Using VASP 6.6.1 with PBE, the product of resistivity and mean free path and c-axis Drude plasma energy were calculated for 9 crystals that contain gallium. The table below shows what came out. The mean atomic mass is given for reference. It follows from the formula and is not something the calculations produce.

| crystal | resistivity × mean free path (×10⁻¹⁶ Ω m²) | c-axis Drude plasma energy (eV) | mean atomic mass (u) |
|---|---|---|---|
| NaGa4 (I4/mmm) | 17.74 | 3.30 | 60.38 |
| Ti2Ga (P6_3/mmc) | 10.54 | 4.66 | 55.15 |
| HfGa2 (P6/mmm) | 12.21 | 7.20 | 105.98 |
| LaAl2Ga2 (P-3m1) | 15.91 | 4.57 | 66.46 |
| Ga2Ag (R-3m) | 8.37 | 8.02 | 82.44 |
| Ga3Ag2 (P-3m1) | 9.14 | 8.16 | 84.98 |
| Ga3Ni2 (P-3m1) | 13.19 | 4.40 | 65.31 |
| Li2Ga (P6_3/mmc) | 10.36 | 6.94 | 27.87 |
| LaGa2 (P6/mmm) | 17.49 | 3.34 | 92.79 |

Among these crystals, the product of resistivity and mean free path is largest for NaGa4, where it reaches 17.74 ×10⁻¹⁶ Ω m². It is smallest for Ga2Ag, at 8.37 ×10⁻¹⁶ Ω m². In this table, a higher c-axis Drude plasma energy mostly comes with a smaller product of resistivity and mean free path. We should read this as a tendency, since not every pair of crystals follows it.

We can see an exception when we compare HfGa2 with Ti2Ga. HfGa2 has the higher c-axis Drude plasma energy (7.20 eV against 4.66 eV), and yet its product of resistivity and mean free path of 12.21 ×10⁻¹⁶ Ω m² is larger than the 10.54 ×10⁻¹⁶ Ω m² of Ti2Ga. For Ti2Ga the c-axis Drude plasma energy is 4.66 eV, and for LaAl2Ga2 it is 4.57 eV, which is very close. The product of resistivity and mean free path of the two is not close at all: 10.54 ×10⁻¹⁶ Ω m² compared with 15.91 ×10⁻¹⁶ Ω m².